## Sheets that contain hafnium: band gap and ionisation energy

The table lists band gap and ionisation energy for 9 sheets that contain hafnium, calculated with PBE in GPAW. Before the property calculations, each structure was relaxed with PBEsol.

```
crystal,band gap (eV),ionisation energy (eV)
HfTeS,0.2,5.06
HfSe3,0.2,5.15
HfSe2,0.5,5.44
Zr2Hf2Se5S3,0.6,5.68
ZrHfS6,1.1,5.91
Zr3HfS12,1.1,5.94
HfSn3Se8,0.3,5.96
HfSn3S8,1.0,6.76
Hf2SnO6,3.4,8.17
```

The 4 crystals that contain selenium have a mean band gap of 0.4 eV, the others one of 1.4 eV. A larger band gap generally goes with a higher ionisation energy here, though not in every case. Not every pair fits. Although the band gap of Zr2Hf2Se5S3 is larger than that of HfSn3Se8 (0.6 eV, 0.3 eV), its ionisation energy, 5.68 eV, is lower than the 5.96 eV of HfSn3Se8.